The following 7 point defects in crystals that contain platinum are shown with distance to the site's neighbours and density of states near the Fermi level. The calculations used r2SCAN+D3(BJ) and were run in VASP 6.6.1.

| crystal | crystal structure | defect | mean distance to neighbours (Å) | DOS within 0.4 eV of the Fermi level (states/eV per atom) |
|---|---|---|---|---|
| PtTe2 | CdI2 type | As-doped, cell of 27 atoms | 2.5721 | 0.31 |
| PtTe | R-3m | Sb-doped, cell of 28 atoms | 2.6004 | 0.43 |
| Pt2TeSe3 | P3m1 | 3.7% I | 2.7252 | 0.32 |
| PdPtTeS | R3m | Sb-doped, cell of 28 atoms | 2.5486 | 0.47 |
| PtTeS | P-3m1 | Bi-doped, cell of 24 atoms | 2.7668 | 0.40 |
| PtSe2 | CdI2 type | Ag-doped, cell of 27 atoms | 2.6488 | 0.25 |
| Pt4Te3Se5 | P3m1 | 20% Bi | 2.7264 | 0.32 |

Bi-doped PtTeS has the largest distance to the site's neighbours in the table, 2.7668 Å. Sb-doped PdPtTeS has the smallest distance to the site's neighbours, 2.5486 Å. The distance to the site's neighbours does not follow the density of states near the Fermi level in any clear way. Crystals that contain selenium, 3 of them, have a mean distance to the site's neighbours of 2.7001 Å. The remaining ones have a mean of 2.6220 Å.